Below are the maximum zone-centre phonon frequency without LO shift, formation energy, mean nearest-neighbour distance and minimum optical phonon frequency of 12 crystals that contain sulfur. All values were calculated with LDA, using SIESTA 5.4.2.

\begin{tabular}{lrrrrr}
\hline
crystal & structure & max. phonon at Γ, no LO shift (cm⁻¹) & formation energy (eV/atom) & mean nearest-neighbour distance (Å) & min. optical phonon at Γ (cm⁻¹) \\
\hline
InSbTe2S & R3m & 213.02 & -0.2478 & 2.86 & 56.6 \\
Pb2SO & P-4m2 & 248.23 & -0.6287 & 2.64 & -122.5 \\
ZnHgS2 & P-6m2 & 304.06 & -0.4153 & 2.44 & -170.0 \\
Ga4Te2SeS & P3m1 & 304.83 & -0.4313 & 2.48 & 23.6 \\
CuPbTeS & R3m & 334.02 & -0.0818 & 2.40 & 23.6 \\
Zn4TeSe2S & P3m1 & 334.50 & -0.5268 & 2.41 & 34.9 \\
MoSnS4 & P-4m2 & 354.01 & -0.4356 & 2.53 & 81.2 \\
TaSbS4 & Cm & 376.42 & -0.6746 & 2.46 & 46.1 \\
NaLiS2 & P6\_3/mmc & 398.88 & -1.0902 & 2.46 & 38.1 \\
HfSnSO & P3m1 & 435.97 & -1.7508 & 2.46 & -39.1 \\
AlSiPS & P3m1 & 536.77 & -0.5734 & 2.29 & 90.6 \\
BaSiSO6 & F-43m & 668.63 & -1.8500 & 1.85 & -349.1 \\
\hline
\end{tabular}

In the table, CuPbTeS has the highest formation energy, at −0.0818 eV/atom, and BaSiSO6 has the lowest formation energy, at −1.8500 eV/atom. A higher maximum zone-centre phonon frequency without LO shift generally goes with a lower formation energy. An exception: CuPbTeS, with a higher maximum zone-centre phonon frequency without LO shift than Pb2SO (334.02 cm⁻¹ against 248.23 cm⁻¹), has a formation energy of −0.0818 eV/atom, which is higher than the −0.6287 eV/atom of Pb2SO. Mean formation energy: −1.4098 eV/atom for the 3 crystals that contain oxygen, −0.4974 eV/atom for the rest. Convention: a minus sign on a phonon frequency marks it as imaginary. Any such value means that the structure, as given, is not stable.